### Computed density and mean nearest-neighbour distance of crystals of space group Pmma

Below are EAM values of density and mean nearest-neighbour distance for 9 crystals of space group Pmma, obtained with LAMMPS. The column of mean atomic mass follows directly from each formula.

\begin{tabular}{lrrr}
\hline
crystal & mean atomic mass (u) & density (g/cm³) & mean nearest-neighbour distance (Å) \\
\hline
Fe2CoNi & 57.33 & 8.4 & 2.508 \\
FeNi2Au & 92.55 & 12.2 & 2.541 \\
FeNi & 57.27 & 8.3 & 2.504 \\
Fe2CoNi4Pd & 63.98 & 9.1 & 2.503 \\
Fe3Co & 56.62 & 8.1 & 2.463 \\
Fe4Co2NiPd & 63.29 & 8.8 & 2.522 \\
AgAu & 152.42 & 15.0 & 2.828 \\
FeCoNi2 & 58.04 & 8.6 & 2.505 \\
TaMo3 & 117.20 & 12.1 & 2.750 \\
\hline
\end{tabular}

Where the mean nearest-neighbour distance is larger, the mean atomic mass is usually higher too. Counter to this, the mean atomic mass of Fe2CoNi (57.33 u) is lower than that of Fe2CoNi4Pd (63.98 u), although Fe2CoNi has the larger mean nearest-neighbour distance (2.508 Å against 2.503 Å).